We list below the lattice parameter b and mean nearest-neighbour distance of 7 crystals of space group P2. None of these numbers is measured: all come from r2SCAN+rVV10 calculations run in the unnamed plane-wave code.

\begin{tabular}{lrr}
\hline
crystal & b (Å) & mean nearest-neighbour distance (Å) \\
\hline
HfTiCl8 & 7.24 & 2.315 \\
SiSn2PbO8 & 5.64 & 1.901 \\
HfSiSn2O8 & 5.56 & 1.892 \\
MgMnW2O8 & 5.69 & 1.876 \\
SiGeSn2O8 & 5.43 & 1.843 \\
SnSiO4 & 4.86 & 1.705 \\
TiSi3Sn2O12 & 4.97 & 1.685 \\
\hline
\end{tabular}

There is a tendency for the mean nearest-neighbour distance and the lattice parameter b to rise together: crystals with a larger mean nearest-neighbour distance usually have a larger lattice parameter b. SiSn2PbO8 and MgMnW2O8 go against this. Although SiSn2PbO8 has the larger mean nearest-neighbour distance of the two (1.901 Å and 1.876 Å), its lattice parameter b of 5.64 Å is smaller than the 5.69 Å of MgMnW2O8. The lattice parameter b ranges from 4.86 Å for SnSiO4 up to 7.24 Å for HfTiCl8.